The elastic constant C44, lattice parameter a and elastic constant C12 of 7 crystals of the CsCl type were calculated with AM05 in VASP, and the results are collected in the following table. The mean atomic mass listed in the table is obtained from the formula and does not depend on the calculations.

```
crystal	C44 (GPa)	mean atomic mass (u)	a (Å)	C12 (GPa)
AlIr	144.3	110	2.99	208
WMo	131.3	140	3.14	192
TiOs	128.7	119	3.06	159
TiRu	95.8	74	3.04	124
HfRu	87.5	140	3.20	120
CuAg	82.9	86	3.04	134
ZrRu	70.0	96	3.23	118
```

With 208 GPa, AlIr has the highest elastic constant C12 of all entries, whereas the elastic constant C12 of ZrRu, 118 GPa, is the lowest. A higher elastic constant C44 is, for most entries, accompanied by a higher elastic constant C12. One exception concerns TiRu and CuAg. The elastic constant C44 is higher for TiRu (95.8 GPa) than for CuAg (82.9 GPa), whereas the elastic constant C12 is lower for TiRu (124 GPa) than for CuAg (134 GPa). Averaged over the 3 crystals that contain ruthenium, the elastic constant C12 is 121 GPa. For the remaining crystals the mean is 173 GPa. Along the series TiRu 124 GPa, ZrRu 118 GPa, HfRu 120 GPa, which descends one group of the periodic table, the elastic constant C12 shows no steady trend.